### Outward shift of the neighbours and maximum shift of a host atom across a set of titanium vacancies

Listed below are outward shift of the neighbours and maximum shift of a host atom of 11 titanium vacancies. Every value was calculated with r2SCAN using the unnamed code.

```json
[
  {"crystal": "HfTi3O8", "crystal structure": "Immm", "defect": "Ti vacancy (site 1 of 2), cell of 35 atoms", "mean outward shift of neighbours (Å)": 0.30, "max. shift of a host atom (Å)": 0.58},
  {"crystal": "TiGaCl6", "crystal structure": "–", "defect": "Ti vacancy, sheet, cell of 31 atoms", "mean outward shift of neighbours (Å)": 0.19, "max. shift of a host atom (Å)": 0.98},
  {"crystal": "Ti5SnN6", "crystal structure": "C2/m", "defect": "Ti vacancy (site 3 of 3), cell of 23 atoms", "mean outward shift of neighbours (Å)": 0.13, "max. shift of a host atom (Å)": 0.17},
  {"crystal": "BaSrTi2O6", "crystal structure": "R3m", "defect": "Ti vacancy (site 1 of 2), cell of 39 atoms", "mean outward shift of neighbours (Å)": 0.12, "max. shift of a host atom (Å)": 0.17},
  {"crystal": "ZrTiN2", "crystal structure": "R-3m", "defect": "Ti vacancy, cell of 31 atoms", "mean outward shift of neighbours (Å)": 0.10, "max. shift of a host atom (Å)": 0.12},
  {"crystal": "ZrTi4N5", "crystal structure": "C2/m", "defect": "Ti vacancy (site 1 of 2), cell of 29 atoms", "mean outward shift of neighbours (Å)": 0.09, "max. shift of a host atom (Å)": 0.15},
  {"crystal": "Ti3CN2", "crystal structure": "C2/m", "defect": "Ti vacancy (site 3 of 4), cell of 35 atoms", "mean outward shift of neighbours (Å)": 0.07, "max. shift of a host atom (Å)": 0.11},
  {"crystal": "Ti5Ru4W", "crystal structure": "P4/mmm", "defect": "Ti vacancy (site 1 of 3), cell of 39 atoms", "mean outward shift of neighbours (Å)": 0.01, "max. shift of a host atom (Å)": 0.12},
  {"crystal": "Ti3Mn8Al", "crystal structure": "P3m1", "defect": "Ti vacancy (next to 1 Al, 12 Mn and 3 Ti), cell of 35 atoms", "mean outward shift of neighbours (Å)": -0.03, "max. shift of a host atom (Å)": 0.15},
  {"crystal": "HfTi3Si8", "crystal structure": "C222", "defect": "Ti vacancy (site 2 of 2), cell of 35 atoms", "mean outward shift of neighbours (Å)": -0.03, "max. shift of a host atom (Å)": 0.14},
  {"crystal": "ZrTiSi4", "crystal structure": "Amm2", "defect": "Ti vacancy, cell of 29 atoms", "mean outward shift of neighbours (Å)": -0.09, "max. shift of a host atom (Å)": 0.14}
]
```

Looking at the outward shift of the neighbours alone, the range runs from -0.09 Å for the Ti vacancy in ZrTiSi4 to 0.30 Å for the Ti vacancy in HfTi3O8. A tendency is clear: where the outward shift of the neighbours is larger, the maximum shift of a host atom is mostly larger too. Against the trend, the maximum shift of a host atom of the Ti vacancy in ZrTiN2 (0.12 Å) is smaller than that of the Ti vacancy in Ti3Mn8Al (0.15 Å), even though the outward shift of the neighbours of the Ti vacancy in ZrTiN2 is larger, 0.10 Å against -0.03 Å.